Crystals of two elements: band gaps

We calculated the band gaps of 9 crystals of two elements. The method was PBE+D3(BJ), and the program was GPAW. Structural relaxation was done separately, using PBE. The mean atomic mass is given for reference. It is obtained from the formula, not from the calculations.

```
crystal	band gap (eV)	mean atomic mass (u)
CO2 (C222_1)	6.889	15
GeO2 (P4_2/mnm)	1.169	35
SnO2 (C222_1)	2.063	50
GaP (wurtzite)	1.331	50
In2O3 (Pbcn)	0.764	56
SnSe2 (I-42d)	1.304	92
LuGa3 (Cu3Au type)	0.000	96
Ag3Sn (Pmmn)	0.000	111
LuTl3 (Cu3Au type)	0.000	197
```

Crystals with a higher mean atomic mass tend to have a smaller band gap. The trend is not strict. The trend does not hold for SnO2 and GeO2. SnO2 has a higher mean atomic mass than GeO2 (50 u and 35 u). Its band gap of 2.063 eV is still larger than the 1.169 eV of GeO2. The 4 crystals that contain oxygen have a mean band gap of 2.721 eV. For the others, the mean is 0.527 eV.